For 11 films with (001) faces, the work function and mean nearest-neighbour distance were computed with PBEsol using SIESTA 5.4.2, and the results are given in the table.

| crystal | crystal structure | film | work function (eV) | mean nearest-neighbour distance (Å) |
|---|---|---|---|---|
| Pt(001) | fcc | 11.7 Å | 5.6 | 2.74 |
| Pd2Pt(001) | I4/mmm | 11.9 Å | 5.1 | 2.73 |
| CoNiAs2(001) | Pnnm | 12.7 Å | 4.9 | 2.33 |
| Cu2Rh(001) | I4/mmm | 5.5 Å | 4.4 | 2.56 |
| Si(001) | I4_1/amd | 7.2 Å | 4.4 | 2.45 |
| TiSi2(001) | Cmcm | 7.2 Å | 4.3 | 2.47 |
| Al(001) | fcc | 16.1 Å | 4.0 | 2.82 |
| CsO2(001) | I4/mmm | 7.1 Å | 3.7 | 1.83 |
| TiNiSi2(001) | Pmmn | 9.7 Å | 3.5 | 2.36 |
| Zr2NiPt(001) | – | 8 Å, Ni at the surface | 3.2 | 2.59 |
| LaY2Te3(001) | – | 10 Å, Y at the surface | 3.0 | 3.06 |

The largest work function belongs to Pt(001) (5.6 eV), the smallest to LaY2Te3(001) (3.0 eV). Within this set, the work function does not follow the mean nearest-neighbour distance in any recognizable way.